Below, density of states near the Fermi level and volume per atom for 8 crystals of space group P3m1. All of it was calculated in GPAW 26.7.0 at the PBEsol level.

```
crystal    DOS within 0.2 eV of the Fermi level (states/eV per atom)  volume per atom (Å³)
Ge2Sn                                                           0.07                26.681
ZrHfSnSe6                                                       0.39                24.329
Ni2RhMo                                                         1.33                12.652
TiVC                                                            1.11                11.616
Hg2AsI                                                          0.30                29.036
GePb5                                                           0.27                37.572
NbVN2                                                           0.53                11.618
SiGe5C2                                                         0.13                16.754
```

Crystals with a higher density of states near the Fermi level tend to have a smaller volume per atom, though not in every case. Compare Hg2AsI and SiGe5C2. The density of states near the Fermi level of Hg2AsI is higher (0.30 states/eV per atom against 0.13 states/eV per atom), but its volume per atom is larger (29.036 Å³ against 16.754 Å³).

Looking at density of states near the Fermi level, the range runs from 0.07 states/eV per atom for Ge2Sn up to 1.33 states/eV per atom for Ni2RhMo. For the 3 crystals that contain germanium, the mean density of states near the Fermi level comes to 0.16 states/eV per atom. The others average 0.73 states/eV per atom.